For 8 crystals of space group Pmmm that contain molybdenum, the formation energy and lattice parameter a were calculated with r2SCAN, using VASP, and are given below. The mean atomic mass was obtained from the formula of each crystal, not from the calculations.

| crystal | formation energy (eV/atom) | a (Å) | mean atomic mass (u) |
|---|---|---|---|
| NbWMo6 | −0.0451 | 3.1708 | 106.56 |
| TaW2Mo | −0.1108 | 3.1960 | 161.15 |
| Nb3Ru4Mo | −0.1153 | 2.9773 | 97.37 |
| VNi4Mo | −0.1322 | 2.5600 | 63.61 |
| Hf2TiMoSi4 | −0.3373 | 3.6656 | 76.64 |
| TaNbAl12Mo2 | −0.3703 | 3.7906 | 49.35 |
| Ti3MoSi4 | −0.4175 | 3.5252 | 43.99 |
| W3MoO12 | −2.2075 | 3.8044 | 52.47 |

In most cases, a higher formation energy went with a smaller lattice parameter a. NbWMo6 and VNi4Mo went against this. With a formation energy of −0.0451 eV/atom, NbWMo6 exceeded VNi4Mo, at −0.1322 eV/atom, yet the lattice parameter a of NbWMo6 was 3.1708 Å and thus larger than the 2.5600 Å of VNi4Mo.